## Computed band gap, electron affinity and ionisation energy for a set of films that contain sodium

The band gap, electron affinity and ionisation energy given below for 10 films that contain sodium were obtained from HSE06@PBE calculations performed with GPAW 26.7.0. Prior to these calculations, the geometries were optimised with LDA.

| crystal | crystal structure | film | band gap (eV) | electron affinity (eV) | ionisation energy (eV) |
|---|---|---|---|---|---|
| NaLiNb2O6(0001) | – | 9 Å, Na at the surface | 5.5 | 0.5 | 6.0 |
| KNaH2(110) | – | 10 Å, K at the surface | 3.8 | 0.7 | 4.5 |
| NaF(001) | rock salt | 4.5 Å | 7.7 | 0.9 | 8.6 |
| NaCNO(11-20) | R3m | 5.2 Å | 5.7 | 1.2 | 6.9 |
| Na2BrCl(11-20) | R-3m | 11.9 Å | 5.3 | 1.7 | 6.9 |
| Na4Br2O(001) | I4/mmm | 7.3 Å | 3.8 | 1.7 | 5.5 |
| Na2S(110) | antifluorite | 15.8 Å | 3.3 | 2.0 | 5.4 |
| NaYAsBr(11-20) | R3m | 8.2 Å | 2.4 | 2.3 | 4.6 |
| NaSnP(11-20) | P6_3mc | 7.7 Å | 1.6 | 2.4 | 4.0 |
| NaAg2SbS4(100) | I-42m | 9.1 Å | 2.0 | 4.0 | 6.1 |

The band gap ranges from 1.6 eV for NaSnP(11-20) to 7.7 eV for NaF(001). As a rule, though not in every case, the band gap is smaller for crystals whose electron affinity is larger. A comparison of NaF(001) and NaLiNb2O6(0001) runs against this tendency. NaF(001) has the larger electron affinity of the two (0.9 eV against 0.5 eV), while its band gap (7.7 eV) is larger than that of NaLiNb2O6(0001) (5.5 eV).